Table of substitution energy, distance to the site's neighbours, maximum gap near the Fermi level and change in volume per atom for beryllium-doped crystals

For 6 beryllium-doped crystals, substitution energy, distance to the site's neighbours, maximum gap near the Fermi level and change in volume per atom were calculated with HSE06 using the unnamed code. The results are listed below.

| crystal | crystal structure | defect | substitution energy (eV) | mean distance to neighbours (Å) | max. gap near the Fermi level (eV) | change in volume (%) |
|---|---|---|---|---|---|---|
| ZnTe | zinc blende | Be-doped, cell of 32 atoms | 0.364 | 2.48 | 2.3 | -1.597 |
| Mg2CdSeS2 | Cmc2_1 | Be-doped, cell of 36 atoms | 1.273 | 2.21 | 3.4 | -2.415 |
| ZnS | P6_3mc | Be-doped, cell of 32 atoms | -0.162 | 2.17 | 3.4 | -1.947 |
| SnS | Pnma | Be-doped, cell of 32 atoms | -0.556 | 2.03 | 1.4 | -0.038 |
| MgO2 | Pa-3 | Be-doped, cell of 48 atoms | 1.670 | 1.91 | 6.5 | -2.168 |
| SiO2 | P3_221 | Be-doped, cell of 27 atoms | 6.924 | 1.58 | 4.8 | 2.569 |

Be-doped MgO2 has the largest maximum gap near the Fermi level, 6.5 eV, and Be-doped SnS the smallest, 1.4 eV. Crystals with a larger maximum gap near the Fermi level mostly have a higher substitution energy as well. Compare Be-doped ZnS and Be-doped ZnTe: Be-doped ZnS has the larger maximum gap near the Fermi level (3.4 eV, 2.3 eV), yet its substitution energy of -0.162 eV is lower than that of Be-doped ZnTe, 0.364 eV. The 3 crystals that contain sulfur have a mean maximum gap near the Fermi level of 2.7 eV. The others average 4.5 eV. The defects carry no charge. Atoms removed or added are exchanged with the pure elements.